The minimum direct gap and ionisation energy of films with (101) faces from calculation

Collected below are the minimum direct gap and ionisation energy of 12 films with (101) faces, obtained from PBE calculations carried out with GPAW 26.7.0. Geometries were taken from an earlier relaxation with PBEsol.

```
crystal        crystal structure    film  minimum direct gap (eV)  ionisation energy (eV)
In2CdSe4(101)              I-42m   5.2 Å                      1.6                     6.0
InTlSe2(101)              I4/mcm   7.8 Å                      1.6                     4.9
GaTlTe2(101)              I4/mcm  10.5 Å                      0.9                     4.6
Bi2SeO2(101)              I4/mmm   3.7 Å                      1.9                     4.8
TeO2(101)               P4_32_12   8.1 Å                      2.3                     6.0
TiO2(101)               I4_1/amd  10.5 Å                      3.0                     7.5
ZnGa2S4(101)               I-42m  18.6 Å                      2.0                     6.3
HfO2(101)               P4_2/nmc  11.7 Å                      4.4                     6.8
Zr4HfO10(101)               I4/m   8.5 Å                      3.8                     6.4
InTe(101)                 I4/mcm   8.1 Å                      0.6                     4.2
PtS(101)                P4_2/mmc  12.1 Å                      0.5                     5.3
NaInTe2(101)              I4/mcm   8.1 Å                      1.2                     4.9
```

Within this set, TiO2(101) shows the highest ionisation energy and InTe(101) the lowest. Broadly speaking, ionisation energy and minimum direct gap move together: the crystals whose ionisation energy is higher mostly show a larger minimum direct gap. A comparison of PtS(101) with Bi2SeO2(101) runs the other way. With 5.3 eV against 4.8 eV, the ionisation energy of PtS(101) is higher, while its minimum direct gap, 0.5 eV against 1.9 eV, is smaller. A mean ionisation energy of 6.3 eV holds for the 5 crystals that contain oxygen, and one of 5.2 eV for all other entries.